For 14 indium-doped crystals, the table gives the change in volume per atom and distance to the site's neighbours obtained from PBE calculations in GPAW.

```
crystal     crystal structure                      defect  change in volume (%)  mean distance to neighbours (Å)
MnCr2S4                spinel  In-doped, cell of 28 atoms                  1.86                           2.4862
Si                    diamond  In-doped, cell of 32 atoms                  1.77                           2.5481
Al3Ga2                   C2/m  In-doped, cell of 30 atoms                  1.71                           2.9962
SiGe                 wurtzite  In-doped, cell of 36 atoms                  1.52                           2.5848
Ga2SbAs                 P-4m2  In-doped, cell of 32 atoms                  1.24                           2.7307
Si5Ge                    P3m1  In-doped, cell of 36 atoms                  1.21                           2.5468
Li2CdGeSe4              I-42m  In-doped, cell of 40 atoms                  0.80                           2.6704
Hg4Te3Se                P-43m  In-doped, cell of 32 atoms                  0.63                           2.8252
Au                        bcc  In-doped, cell of 32 atoms                  0.58                           2.8839
Nb6SnPb                  Pm-3  In-doped, cell of 32 atoms                  0.06                           2.9851
CdO               zinc blende  In-doped, cell of 32 atoms                  0.02                           2.1055
Ge5Sn                   I-4m2  In-doped, cell of 30 atoms                 -0.09                           2.6213
GeSn              zinc blende  In-doped, cell of 32 atoms                 -0.14                           2.6612
Si7Sn                     R3m  In-doped, cell of 32 atoms                 -0.31                           2.5438
```

The largest distance to the site's neighbours in the table belongs to In-doped Al3Ga2 (2.9962 Å), the smallest to In-doped CdO (2.1055 Å). In this table, the distance to the site's neighbours and the change in volume per atom show no clear relation. Consider In-doped Al3Ga2 and In-doped Nb6SnPb: the distances to the site's neighbours are nearly equal, 2.9962 Å and 2.9851 Å, but the changes in volume per atom are 1.71 % and 0.06 %.